We calculated the volume per atom, density and maximum atomic spin moment of 8 crystals that contain lithium with PBE, running Quantum ESPRESSO, and the values are set out in the table below.

```
crystal    structure  volume per atom (Å³)  density (g/cm³)  max. spin moment of an atom (μB)
Cs2LiFeF6      P-3m1                  18.3             4.02                             3.907
LiMn2S4       spinel                  17.1             3.41                             2.447
Rb2LiFeF6      P-3m1                  16.4             3.52                             3.902
NaLi2CrF6      Fm-3m                  13.5             2.49                             2.356
SrLiTiH6       F-43m                  12.5             2.19                             0.524
LiAl3Ni12     P4/mmm                  11.2             7.31                             0.525
LiV2O4        P2_1/m                  11.0             3.71                             1.123
Li6CoO4     P4_2/nmc                   9.1             2.73                             2.307
```

Crystals with a larger maximum atomic spin moment tended to have a larger volume per atom as well. An exception was found in Li6CoO4 and SrLiTiH6. Although the maximum atomic spin moment was larger for Li6CoO4 (2.307 μB) than for SrLiTiH6 (0.524 μB), the volume per atom of Li6CoO4 was smaller: 9.1 Å³ against 12.5 Å³. The largest maximum atomic spin moment in the table was that of Cs2LiFeF6, 3.907 μB, and the smallest was that of SrLiTiH6, 0.524 μB. As a rule, PBE yields slightly too large volumes and hence slightly too low densities.